Table of net spin moments per atom for crystals that contain manganese

The table lists the net spin moments per atom of 13 crystals that contain manganese, which we calculate with LDA in CP2K. These calculations start from structures that we relax beforehand with PBE. We add the mean atomic mass from the formula. It is not a result of the calculations.

| crystal | structure | net moment per atom (μB) | mean atomic mass (u) |
|---|---|---|---|
| Mn2ZnO4 | Imma | 0.285 | 34 |
| Mn2Al5 | P4/mbm | 0.578 | 35 |
| YMnO3 | P6_3/mmc | 0.800 | 38 |
| RbMnF3 | cubic perovskite | 1.000 | 39 |
| Mn2PCl | P-6m2 | 0.000 | 44 |
| MnSnO3 | R-3 | 0.000 | 44 |
| Mn4AsP3 | P-6m2 | 1.158 | 48 |
| Mn3SnC | R-3m | 0.000 | 59 |
| MnTlF3 | cubic perovskite | 1.000 | 63 |
| MnGe | P2_13 | 1.028 | 64 |
| Mn2SbCl | P-6m2 | 0.000 | 67 |
| Mn2BiCl | P-6m2 | 0.000 | 89 |
| Mn4Bi3As | P-6m2 | 1.758 | 115 |

The 3 crystals that contain chlorine have a mean net spin moment per atom of 0.000 μB, the others one of 0.761 μB. No clear tendency connects mean atomic mass and net spin moment per atom in the table.